**Crystals that contain tantalum and their calculated elastic constant C13, density and volume per atom**

Each row is one of 11 crystals that contain tantalum, and the columns give the elastic constant C13, density and volume per atom. The numbers are calculated, using PBEsol as implemented in VASP 6.6.1. Calculations like these do not tell us whether all of these crystals can be made, and some exist only on paper.

| crystal | structure | C13 (GPa) | density (g/cm³) | volume per atom (Å³) |
|---|---|---|---|---|
| TaV2CN2 | P3m1 | 138 | 9.50 | 9.40 |
| TiTa2N3 | I4/mmm | 133 | 12.31 | 10.15 |
| Hf2TiTaN4 | I-4m2 | 118 | 12.51 | 10.65 |
| TiTaB2 | P4/mmm | 78 | 8.96 | 11.60 |
| TaVC | P3m1 | 131 | 11.08 | 12.19 |
| LaTaSiGeO8 | I-4m2 | 132 | 6.20 | 12.24 |
| Ta3B2 | P4/mbm | 161 | 15.12 | 12.40 |
| TaAlCoCu | P4mm | 149 | 10.53 | 13.03 |
| Ta2PbO6 | P-31m | 59 | 8.52 | 14.40 |
| Ti2TaAl5 | P4/mmm | 71 | 5.42 | 15.76 |
| Ta3Nb | P4/mmm | 164 | 14.97 | 17.63 |

If you scan the elastic constant C13 column, the top value belongs to Ta3Nb with 164 GPa and the bottom value to Ta2PbO6 with 59 GPa. Roughly speaking, the crystals that have the higher elastic constant C13 are also the ones with the higher density, though there are exceptions. TaV2CN2 and Hf2TiTaN4 go against the trend. TaV2CN2 has the higher elastic constant C13 of the two (138 GPa versus 118 GPa), but its density of 9.50 g/cm³ is lower than the 12.51 g/cm³ we get for Hf2TiTaN4.